**Calculated density and lattice parameter a of crystals of space group C222_1 that contain phosphorus**

For 9 crystals of space group C222_1 that contain phosphorus I ran GFN1-xTB calculations in tblite. The table shows the resulting density and lattice parameter a.

| crystal | density (g/cm³) | a (Å) |
|---|---|---|
| In3As2P | 5.284 | 6.04 |
| AlGa2P3 | 3.248 | 5.61 |
| AlGa2AsP2 | 3.759 | 5.64 |
| Ga3AsP2 | 4.177 | 5.68 |
| AlGaIn3P5 | 4.051 | 5.82 |
| In3AsP2 | 4.929 | 6.00 |
| Al3As2P | 3.368 | 5.56 |
| Al3AsP2 | 2.813 | 5.55 |
| AlGaInP3 | 3.641 | 5.70 |

I see a tendency for a larger lattice parameter a to come with a higher density, with a few entries that don't follow it. I'd point to AlGa2P3 and Al3As2P as one exception. The lattice parameter a is 5.61 Å for AlGa2P3 and 5.56 Å for Al3As2P, while the density is 3.248 g/cm³ for AlGa2P3 and 3.368 g/cm³ for Al3As2P, so the density of AlGa2P3 is lower despite its larger lattice parameter a. The 4 crystals that contain indium have a mean lattice parameter a of 5.89 Å, the others one of 5.61 Å. In3As2P has the largest lattice parameter a in the table at 6.04 Å, and Al3AsP2 has the smallest lattice parameter a at 5.55 Å.